Listed here are the distance to the site's neighbours and change in volume per atom of 10 point defects in crystals that contain germanium. All values were obtained from SevenNet-0 calculations run in SevenNet 0.13.0.

```
crystal      crystal structure                      defect  mean distance to neighbours (Å)  change in volume (%)
Ge3N4                   P6_3/m   C-doped, cell of 28 atoms                           1.8647                  1.17
BaPdSiGe2                 I4mm  Sn-doped, cell of 25 atoms                           2.7649                  1.66
KAlGeO4                   P31c  Ga-doped, cell of 42 atoms                           1.8531                  0.96
HfGeSe                  P4/nmm  Cl-doped, cell of 48 atoms                           2.9013                  0.18
Ti2V2Si7Ge                  C2                    7.14% Cu                           2.5970                  0.12
WMoSi3Ge                    Cm                    16.7% As                           2.6893                  0.03
FeCo3Ni3Ge                P4mm  Cr-doped, cell of 32 atoms                           2.4827                 -0.30
Ti3Co3SiGe2              P-62m                    11.1% Ru                           2.6832                  1.11
Al4GeO8                   C2/m  Cd-doped, cell of 26 atoms                           2.2335                  6.23
Zr3Ge3N8                    R3   O-doped, cell of 28 atoms                           2.0778                  1.22
```

In this set of crystals, distance to the site's neighbours and change in volume per atom do not appear to be related in any clear way. Averaged over the 4 crystals that contain silicon, the distance to the site's neighbours comes to 2.6836 Å, while the other crystals give a mean of 2.2355 Å. In terms of distance to the site's neighbours, Cl-doped HfGeSe comes out on top with 2.9013 Å, and Ga-doped KAlGeO4 at the bottom with 1.8531 Å.